**Computed elastic constant C33, elastic constant C13 and lattice parameter a of crystals of the CdI2 type**

For 7 crystals of the CdI2 type, the table gives the elastic constant C33, elastic constant C13 and lattice parameter a that CP2K 2026.2 yields at the rev-vdW-DF2 level.

```json
[
  {"crystal": "ZrO2", "C33 (GPa)": 2.75, "C13 (GPa)": -4.89, "a (Å)": 3.282},
  {"crystal": "HfO2", "C33 (GPa)": 45.49, "C13 (GPa)": 14.02, "a (Å)": 3.222},
  {"crystal": "TiS2", "C33 (GPa)": 48.79, "C13 (GPa)": 14.09, "a (Å)": 3.391},
  {"crystal": "TaSe2", "C33 (GPa)": 46.45, "C13 (GPa)": 14.66, "a (Å)": 3.492},
  {"crystal": "TiSe2", "C33 (GPa)": 42.35, "C13 (GPa)": 14.94, "a (Å)": 3.533},
  {"crystal": "SnS2", "C33 (GPa)": 32.66, "C13 (GPa)": 18.69, "a (Å)": 3.742},
  {"crystal": "PtSe2", "C33 (GPa)": 39.38, "C13 (GPa)": 33.38, "a (Å)": 3.789}
]
```

The lattice parameter a reaches its maximum for PtSe2 (3.789 Å) and its minimum for HfO2 (3.222 Å). Where the elastic constant C13 is higher, the lattice parameter a is usually larger too.

An exception is HfO2, whose elastic constant C13 of 14.02 GPa is higher than that of ZrO2 (-4.89 GPa), while its lattice parameter a, 3.222 Å, is smaller than that of ZrO2, 3.282 Å. For the 3 crystals that contain selenium, the mean lattice parameter a is 3.605 Å, while the remaining crystals average 3.409 Å.